Using PET-OMAD-S in UPET, we calculated the elastic constant C33, elastic constant C11, longitudinal speed of sound and minimum optical phonon frequency of 16 crystals that contain cadmium, which the table below summarizes.

```
crystal,structure,C33 (GPa),C11 (GPa),longitudinal speed of sound (km/s),min. optical phonon at Γ (cm⁻¹)
CdSnBiSb,R3m,48.66,64.15,2.8,22
Cd4Se3S,P-4m2,64.58,78.76,3.7,37
In2CdS4,I-4,45.02,41.15,3.4,71
ZnCd3Te4,P-4m2,54.25,66.12,3.3,34
ZnCd2HgSe4,P-4m2,68.14,80.61,3.5,22
Cd3Sn3B2C2,P-6m2,129.45,144.46,4.3,-55
ZnCd2TeS2,P3m1,101.50,77.15,3.9,33
MgCdSe2,R3m,74.32,71.17,3.9,38
CdCu5,P6/mmm,214.50,185.71,4.6,-59
Cd7Se2S5,I-4m2,68.45,84.43,3.9,29
Cd2HgSe3,I-4m2,60.84,75.25,3.3,27
Cd4TeSe2S,P3m1,83.39,69.42,3.5,26
ZnCdTe2,R3m,79.73,68.46,3.4,36
CdSnN2,R3m,201.35,176.30,4.9,67
CdHgTeSe,R3m,69.74,68.02,3.0,18
ZnCdO2,P3m1,207.51,145.50,4.9,64
```

A higher elastic constant C11 is, in most cases, accompanied by a higher longitudinal speed of sound. ZnCd2HgSe4 departs from this trend. Its elastic constant C11 is higher than that of MgCdSe2 (80.61 GPa against 71.17 GPa), yet its longitudinal speed of sound is lower (3.5 km/s against 3.9 km/s). The elastic constant C11 spans from 41.15 GPa for In2CdS4 to 185.71 GPa for CdCu5. Crystals that contain tin, 3 in number, have a mean elastic constant C11 of 128.30 GPa, whereas the others have one of 85.52 GPa. In the table, imaginary phonon frequencies are listed as negative values. Their presence shows that the structure is unstable in the given form.